## Survey of distance to the site's neighbours, substitution energy and density of states near the Fermi level across point defects in crystals that contain zirconium

This section reports calculated distance to the site's neighbours, substitution energy and density of states near the Fermi level for 10 point defects in crystals that contain zirconium. All values come from PBEsol calculations carried out in the unnamed plane-wave code.

| crystal | crystal structure | defect | mean distance to neighbours (Å) | substitution energy (eV) | DOS within 0.4 eV of the Fermi level (states/eV per atom) |
|---|---|---|---|---|---|
| ZrTi2CrN4 | Cm | Ru-doped, cell of 32 atoms | 2.141 | 4.575 | 0.334 |
| Zr3HfC4 | Cmmm | Y-doped, −2.4% biaxial strain in the (110) plane, cell of 32 atoms | 2.376 | 2.200 | 0.160 |
| ZrNb3C4 | R-3m | W-doped, cell of 32 atoms | 2.218 | 2.125 | 0.351 |
| Zr3NbN4 | Cmmm | C-doped, cell of 32 atoms | 2.245 | 1.649 | 0.349 |
| ZrHfH4 | Imma | Ta-doped, cell of 24 atoms | 1.966 | 1.603 | 0.282 |
| Zr3NbC2N2 | R-3m | W-doped, cell of 32 atoms | 2.216 | 1.275 | 0.305 |
| ZrHfN2 | P4/mmm | F-doped, +1% biaxial strain in the (001) plane, cell of 32 atoms | 2.463 | 0.629 | 0.321 |
| ZrHfWMo3 | R3m | Fe-doped, cell of 24 atoms | 2.599 | 0.179 | 0.637 |
| ZrMo2 | I4_1/amd | Hf-doped, −0.8% biaxial strain in the (001) plane, cell of 24 atoms | 3.144 | -0.093 | 0.617 |
| Zr6In2Co | P-62m | Sc-doped, cell of 27 atoms | 3.190 | -0.136 | 1.105 |

Of the crystals listed, Sc-doped Zr6In2Co has the largest distance to the site's neighbours, at 3.190 Å, and Ta-doped ZrHfH4 the smallest distance to the site's neighbours, at 1.966 Å. There is a general tendency for the substitution energy to be lower where the distance to the site's neighbours is larger, although the pattern is not strict. One departure from the trend involves Y-doped Zr3HfC4 and Ta-doped ZrHfH4. The distance to the site's neighbours is 2.376 Å for Y-doped Zr3HfC4 and 1.966 Å for Ta-doped ZrHfH4, whereas the substitution energy is 2.200 eV and 1.603 eV respectively, so the substitution energy of Y-doped Zr3HfC4 is higher despite its larger distance to the site's neighbours. Each defect is neutral, and the energies given correspond to exchange of atoms with the pure elements.